For 10 crystals of space group R3m that contain phosphorus, the formation energy, band gap and lattice parameter a were calculated at the AM05 level using SIESTA. The results are collected in the following table. The mean atomic mass column is derived from the formula of each crystal, not calculated.

\begin{tabular}{lrrrr}
\hline
crystal & formation energy (eV/atom) & band gap (eV) & a (Å) & mean atomic mass (u) \\
\hline
K4HgAsP & -0.458 & 1.0 & 5.69 & 66.13 \\
VPO3 & -1.728 & 0.0 & 5.41 & 25.98 \\
NiPO3 & -0.941 & 0.0 & 5.26 & 27.53 \\
In2SbP & -0.105 & 0.0 & 4.41 & 95.59 \\
Ga4InAs2P3 & -0.328 & 0.7 & 4.00 & 63.65 \\
Al2GaInP4 & -0.396 & 1.2 & 3.95 & 45.30 \\
AlGa4As2P3 & -0.395 & 1.2 & 3.94 & 54.86 \\
Al2Ga3As2P3 & -0.409 & 1.2 & 3.94 & 50.59 \\
Al5AsP4 & -0.502 & 1.3 & 3.92 & 33.37 \\
Ga5AsP4 & -0.386 & 1.3 & 3.91 & 54.74 \\
\hline
\end{tabular}

Reading down the lattice parameter a column, the largest value is that of K4HgAsP, 5.69 Å, and the smallest value is that of Ga5AsP4, 3.91 Å. Crystals with a larger band gap tend to have a smaller lattice parameter a. The trend does not hold for every pair. K4HgAsP has the larger band gap (1.0 eV against 0.0 eV), yet its lattice parameter a is larger than that of In2SbP (5.69 Å against 4.41 Å). For the 5 entries that contain gallium, the lattice parameter a averages 3.95 Å. For all other entries it averages 4.94 Å.

These results say nothing about whether each crystal can be made, and some of the crystals are known only from calculations.